**Transverse speed of sound, Young's modulus and longitudinal speed of sound of crystals of space group Pmn2_1**

The table holds 16 crystals of space group Pmn2_1. It lists their transverse speed of sound, Young's modulus and longitudinal speed of sound. UPET 0.3.1 was used to compute these with PET-OMAD-S.

| crystal | transverse speed of sound (km/s) | Young's modulus (GPa) | longitudinal speed of sound (km/s) |
|---|---|---|---|
| InPt2As | 1.6 | 98.7 | 3.757 |
| ZnHgSe2 | 1.7 | 52.5 | 3.418 |
| Cd2SeS | 1.7 | 41.8 | 3.774 |
| Cu2BiSbS4 | 2.1 | 66.3 | 3.926 |
| GePb2C | 1.7 | 62.6 | 3.196 |
| Al2PN | 4.4 | 141.0 | 8.200 |
| CdAg2SnS4 | 1.8 | 42.6 | 3.962 |
| Al2AsP | 3.6 | 99.4 | 6.435 |
| Cd2TeS | 1.7 | 42.1 | 3.538 |
| Si2Ge3Pb | 2.4 | 79.5 | 4.286 |
| GeSn2C | 2.5 | 101.1 | 4.560 |
| Hf2TiNbN4 | 3.6 | 359.6 | 6.431 |
| Ga2AsP | 2.9 | 101.8 | 5.093 |
| SiGe7 | 3.0 | 107.8 | 5.062 |
| In2AsP | 2.3 | 70.5 | 4.274 |
| GaAgHg2S4 | 1.7 | 49.1 | 3.681 |

Al2PN has the highest longitudinal speed of sound in the table, at 8.200 km/s. GePb2C has the lowest, at 3.196 km/s. The longitudinal speed of sound mostly grows with the transverse speed of sound. A few crystals may break this pattern.

Compare ZnHgSe2 with InPt2As. The transverse speed of sound is higher for ZnHgSe2, at 1.7 km/s against 1.6 km/s. The longitudinal speed of sound of ZnHgSe2, 3.418 km/s, is nevertheless lower than that of InPt2As, 3.757 km/s. The series Al2AsP 6.435 km/s, Ga2AsP 5.093 km/s, In2AsP 4.274 km/s replaces one element by the next in its group. Each step lowers the longitudinal speed of sound. Split the table by whether the crystals contain phosphorus. The 4 that do have a mean longitudinal speed of sound of 6.000 km/s. The rest have 4.133 km/s. Calculations of this kind do not show whether all of these crystals can be made. Some exist only on paper.